**Survey of crystals that contain tantalum: minimum optical phonon frequency and minimum direct gap**

For 11 crystals that contain tantalum, the minimum optical phonon frequency and minimum direct gap were calculated with PBE+D3(BJ), using VASP 6.6.1. The table collects the results. The column of mean atomic masses is derived from the formulas rather than computed.

<table>
<tr><th>crystal</th><th>structure</th><th>mean atomic mass (u)</th><th>min. optical phonon at Γ (cm⁻¹)</th><th>minimum direct gap (eV)</th></tr>
<tr><td>TaPF8</td><td>Cmmm</td><td>36</td><td>−240.9</td><td>2.58</td></tr>
<tr><td>TaF5</td><td>I4/m</td><td>46</td><td>−82.5</td><td>5.04</td></tr>
<tr><td>TaAsCl8</td><td>P2</td><td>54</td><td>−32.7</td><td>2.32</td></tr>
<tr><td>TaInCl8</td><td>P2</td><td>58</td><td>43.7</td><td>2.67</td></tr>
<tr><td>TaSbCl8</td><td>P2</td><td>59</td><td>18.1</td><td>2.04</td></tr>
<tr><td>Ta2O5</td><td>P2_1/m</td><td>63</td><td>73.3</td><td>3.18</td></tr>
<tr><td>TaBiCl8</td><td>P2</td><td>67</td><td>28.6</td><td>2.34</td></tr>
<tr><td>TaSbC2</td><td>R3m</td><td>82</td><td>70.3</td><td>1.47</td></tr>
<tr><td>TaReS4</td><td>Pm</td><td>83</td><td>131.1</td><td>1.38</td></tr>
<tr><td>TaSbBr8</td><td>P2/m</td><td>94</td><td>−32.6</td><td>0.42</td></tr>
<tr><td>TaBiC2</td><td>R3m</td><td>103</td><td>60.7</td><td>1.19</td></tr>
</table>

As a rule, though not without exceptions, a larger minimum direct gap goes with a lower mean atomic mass in this table. Compare Ta2O5 with TaAsCl8: a larger minimum direct gap for Ta2O5 (3.18 eV against 2.32 eV) comes with a higher mean atomic mass (63 u against 54 u). The trend also fails for TaBiCl8 relative to TaSbCl8. Although its minimum direct gap is larger (2.34 eV versus 2.04 eV), TaBiCl8 has a mean atomic mass of 67 u, which is higher than the 59 u of TaSbCl8. The table lists imaginary phonon frequencies as negative numbers. Any such value shows that the structure is unstable in this form.